### Density, density of states near the Fermi level, formation energy and mean nearest-neighbour distance for crystals that contain titanium: calculated values

For 10 crystals that contain titanium, the density, density of states near the Fermi level, formation energy and mean nearest-neighbour distance were calculated with PBE, using VASP 6.6.1, and are collected in the following table.

\begin{tabular}{lrrrrr}
\hline
crystal & structure & density (g/cm³) & DOS within 0.2 eV of the Fermi level (states/eV per atom) & formation energy (eV/atom) & mean nearest-neighbour distance (Å) \\
\hline
YTiAl2O6 & P-3m1 & 4.3 & 0.27 & -3.019 & 1.9353 \\
Ti2CO & R-3m & 5.1 & 0.44 & -1.805 & 2.1317 \\
Sr2TiOsS6 & I4/m & 4.8 & 0.64 & -1.117 & 2.5103 \\
Ti3NbSi4 & Pm & 4.8 & 0.49 & -0.731 & 2.4937 \\
ZrTiGe2 & R-3m & 6.2 & 0.27 & -0.604 & 2.6408 \\
Zr2HfTiSi4 & Pmm2 & 6.2 & 0.45 & -0.512 & 2.6781 \\
TiWC & R3m & 10.6 & 0.71 & -0.403 & 2.1113 \\
Ti2NiSi6 & Immm & 3.9 & 0.59 & -0.278 & 2.4785 \\
TiWN & P4/nmm & 11.3 & 0.88 & -0.262 & 2.1581 \\
Ti2AlCu & Pmmm & 5.1 & 1.02 & -0.229 & 2.6583 \\
\hline
\end{tabular}

The highest formation energy in the table is found for Ti2AlCu (-0.229 eV/atom), and the lowest for YTiAl2O6 (-3.019 eV/atom). A tendency can be seen for the density of states near the Fermi level to be higher where the formation energy is higher. An exception is seen with Zr2HfTiSi4 and Sr2TiOsS6: Zr2HfTiSi4 has the higher formation energy (-0.512 eV/atom against -1.117 eV/atom), yet its density of states near the Fermi level (0.45 states/eV per atom) is lower than that of Sr2TiOsS6 (0.64 states/eV per atom).